### Numerical results for films with (11-20) faces: minimum direct gap and electron affinity

Calculations with PBE+D3 in CP2K 2026.2 gave the minimum direct gap and electron affinity of 15 films with (11-20) faces, which the table reports. The crystal structures were relaxed beforehand with PBE.

| crystal | crystal structure | film | minimum direct gap (eV) | electron affinity (eV) |
|---|---|---|---|---|
| CaCd2As2(11-20) | P-3m1 | 4.5 Å | 1.1 | 3.6 |
| Cd5Te4S(11-20) | R3m | 6.9 Å | 1.5 | 3.9 |
| La2SO2(11-20) | P-3m1 | 8.1 Å | 2.6 | 1.6 |
| In2PN(11-20) | P3m1 | 3.9 Å | 1.7 | 3.9 |
| CsGeBr3(11-20) | R3m | 16.0 Å | 2.1 | 3.5 |
| Al2Ga3As3P2(11-20) | R3m | 6.0 Å | 0.5 | 5.0 |
| GaInAs2(11-20) | R3m | 6.3 Å | 0.8 | 4.5 |
| Ge5Sn(11-20) | P3m1 | 8.4 Å, H-capped | 0.9 | 3.8 |
| LiMgH3(11-20) | R3c | 7.4 Å | 3.4 | 2.5 |
| InAlSb2(11-20) | R3m | 6.8 Å | 0.4 | 4.6 |
| Mg2PBr(11-20) | R3m | 12.7 Å | 0.9 | 4.5 |
| Ga2AsP(11-20) | R3m | 8.0 Å | 1.5 | 4.0 |
| CaZn2As2(11-20) | P-3m1 | 4.2 Å | 1.5 | 3.2 |
| RbLaO2(11-20) | R-3m | 7.5 Å | 2.1 | 1.1 |
| ZnGeO3(11-20) | R3c | 5.1 Å | 1.4 | 5.4 |

- LiMgH3(11-20) shows the largest minimum direct gap in the table, 3.4 eV. The smallest minimum direct gap, 0.4 eV, belongs to InAlSb2(11-20).
- Across the table, the minimum direct gap mostly decreases as the electron affinity increases.
- ZnGeO3(11-20) and GaInAs2(11-20) depart from this tendency. The electron affinity of ZnGeO3(11-20) is larger (5.4 eV against 4.5 eV), but its minimum direct gap is larger (1.4 eV against 0.8 eV).